**Table of volume per atom, density and band gap: crystals of three elements**

For 8 crystals of three elements, the volume per atom, density and band gap were calculated with PBE using SIESTA, and the table gives the results.

| crystal | structure | volume per atom (Å³) | density (g/cm³) | band gap (eV) |
|---|---|---|---|---|
| Li2Si2O5 | Ccc2 | 11.83 | 2.34 | 5.13 |
| Ca2AsBr | P3m1 | 31.81 | 3.07 | 2.06 |
| Zn3CdS4 | P3m1 | 21.39 | 4.24 | 1.73 |
| AlIn2N3 | Imm2 | 14.23 | 5.81 | 0.53 |
| Al4CoRu | I4/mmm | 16.17 | 4.59 | 0.00 |
| Mo3Si5Ge | Cm | 14.01 | 6.60 | 0.00 |
| SrNi2As2 | I4/mmm | 18.61 | 6.33 | 0.00 |
| BaLaAu10 | Pmmm | 22.22 | 13.99 | 0.00 |

Crystals with a higher density mostly have a smaller band gap. Compare AlIn2N3 with Al4CoRu: the density is 5.81 g/cm³ against 4.59 g/cm³, while the band gap is 0.53 eV against 0.00 eV, so AlIn2N3 has the larger band gap despite the higher density.